## Minimum direct gap, ionisation energy and electron affinity of films that contain magnesium

This table gives minimum direct gap, ionisation energy and electron affinity for 7 films that contain magnesium. Calculations done in CP2K at the PBE+D3 level. Relaxation was done separately, with PBEsol.

| crystal | crystal structure | film | minimum direct gap (eV) | ionisation energy (eV) | electron affinity (eV) |
|---|---|---|---|---|---|
| MgZn5O6(10-10) | P31m | 14.6 Å | 1.418 | 6.29 | 4.9 |
| MgGeAsP(11-20) | R3m | 8.0 Å | 0.452 | 4.95 | 4.5 |
| MgZn3O4(11-20) | P3m1 | 4.9 Å | 1.910 | 5.86 | 4.0 |
| Mg2ZnS3(11-20) | P-3m1 | 7.3 Å | 1.638 | 5.33 | 3.7 |
| MgZnO2(110) | P4/mmm | 6.4 Å | 2.712 | 4.59 | 3.4 |
| Mg2ZnO3(11-20) | P-3m1 | 9.0 Å | 1.364 | 4.69 | 3.3 |
| CaMg3Zn2O6(10-10) | – | 10 Å, Ca at the surface | 0.566 | 2.89 | 2.3 |

MgZn5O6(10-10) has the largest electron affinity in the table, 4.9 eV. CaMg3Zn2O6(10-10) has the smallest, 2.3 eV. Most crystals here follow one pattern. The higher the ionisation energy, the larger the electron affinity. A few break it. Compare MgZn3O4(11-20) and MgGeAsP(11-20). MgZn3O4(11-20) has the higher ionisation energy, 5.86 eV against 4.95 eV. But its electron affinity is smaller, 4.0 eV against 4.5 eV.